# Calculated density of states near the Fermi level and formation energy of crystals of space group R3m that contain nitrogen

The following table gives the density of states near the Fermi level and formation energy of 7 crystals of space group R3m that contain nitrogen. Every value in it was calculated with PBE in ABINIT 10.8.3.

```
crystal    DOS within 0.2 eV of the Fermi level (states/eV per atom)  formation energy (eV/atom)
B4AsPN2                                                          0.1                     −0.0467
Ga4AsP2N                                                         0.1                     −0.2177
GaInAsN                                                          0.1                     −0.0667
ZrTaNb2N4                                                        0.4                     −1.1586
TiTaNb2N4                                                        0.5                     −1.1595
Ti4VCN4                                                          0.5                     −1.4758
TaNb2VN4                                                         0.6                     −0.9501
```

Where the formation energy is higher, the density of states near the Fermi level is mostly lower. Compare TaNb2VN4 and TiTaNb2N4. The formation energy is −0.9501 eV/atom for TaNb2VN4 and −1.1595 eV/atom for TiTaNb2N4, the density of states near the Fermi level 0.6 states/eV per atom and 0.5 states/eV per atom. Here the crystal with the higher formation energy has the higher density of states near the Fermi level, contrary to the trend.